## Computed band gap and density of crystals of space group C222

The values in the table were obtained from PBE calculations in Quantum ESPRESSO and cover the band gap and density of 11 crystals of space group C222.

```json
[
  {"crystal": "Si2CO6", "band gap (eV)": 5.92, "density (g/cm³)": 2.6},
  {"crystal": "Zr2GeO6", "band gap (eV)": 4.52, "density (g/cm³)": 2.9},
  {"crystal": "TiSi2O6", "band gap (eV)": 4.13, "density (g/cm³)": 2.3},
  {"crystal": "Ti2GeO6", "band gap (eV)": 3.70, "density (g/cm³)": 2.5},
  {"crystal": "HfTi3O8", "band gap (eV)": 2.27, "density (g/cm³)": 5.1},
  {"crystal": "Al4Ga2SbAs4P", "band gap (eV)": 0.99, "density (g/cm³)": 4.0},
  {"crystal": "Zr2HfTiS8", "band gap (eV)": 0.18, "density (g/cm³)": 3.9},
  {"crystal": "TiV2WGe8", "band gap (eV)": 0.00, "density (g/cm³)": 8.2},
  {"crystal": "In8CuAu", "band gap (eV)": 0.00, "density (g/cm³)": 7.8},
  {"crystal": "PdPtSn8", "band gap (eV)": 0.00, "density (g/cm³)": 8.3},
  {"crystal": "ZrTi3S8", "band gap (eV)": 0.00, "density (g/cm³)": 3.2}
]
```

A mean band gap of 4.11 eV was found for the 5 crystals that contain oxygen, and one of 0.20 eV for all others. Crystals with a larger band gap mostly had a lower density. The tendency did not hold for HfTi3O8 and ZrTi3S8. Although the band gap of HfTi3O8 was larger (2.27 eV, compared with 0.00 eV), its density came out higher (5.1 g/cm³, compared with 3.2 g/cm³).

PBE usually gives volumes slightly larger than measured, and so densities slightly too low.